# Calculated maximum atomic spin moment and degree of spin polarisation near the Fermi level of crystals of three elements

For 13 crystals of three elements I calculated the maximum atomic spin moment and degree of spin polarisation near the Fermi level with LAK, using VASP, and the following table sets out the results. The geometries used here come from an earlier relaxation with r2SCAN, which is a different method. One column differs from the others: the mean atomic mass is given by the formula, not by the calculations.

```
crystal           mean atomic mass (u)  max. spin moment of an atom (μB)  degree of spin polarisation (%)
TiVO4 (I-4m2)                    27.13                               1.1                           100.00
TiIrO3 (R3c)                     57.62                               0.6                            99.98
Zn4CuO5 (I-4m2)                  40.51                               0.6                            99.87
CaRhO3 (Cmcm)                    38.20                               0.6                            99.56
HfVO4 (P4/mmm)                   48.90                               1.1                            99.35
Cr3NiSb4 (P-3m1)                 87.72                               3.5                            64.11
Co6NiPt (P-6m2)                  75.92                               2.0                            55.48
Co6NiAg (P-6m2)                  65.02                               2.0                            50.49
VPt4Ge (P-6m2)                  150.65                               1.6                            47.51
Hf3V2N5 (Immm)                   70.74                               2.1                            45.04
MnRhAs (P-62m)                   77.59                               4.0                            28.13
CoRuMo2 (P3m1)                   87.98                               1.8                            14.43
Ti4CrN5 (I4/m)                   31.35                               2.6                             6.46
```

As a rough rule, the higher the degree of spin polarisation near the Fermi level, the smaller the maximum atomic spin moment, with some exceptions. Compare Cr3NiSb4 and CoRuMo2. The degree of spin polarisation near the Fermi level is 64.11 % for Cr3NiSb4 and 14.43 % for CoRuMo2, the maximum atomic spin moment 3.5 μB and 1.8 μB. Here the crystal with the higher degree of spin polarisation near the Fermi level has the larger maximum atomic spin moment, contrary to the trend. The mean maximum atomic spin moment is 0.8 μB for the 5 crystals that contain oxygen and 2.5 μB for all others.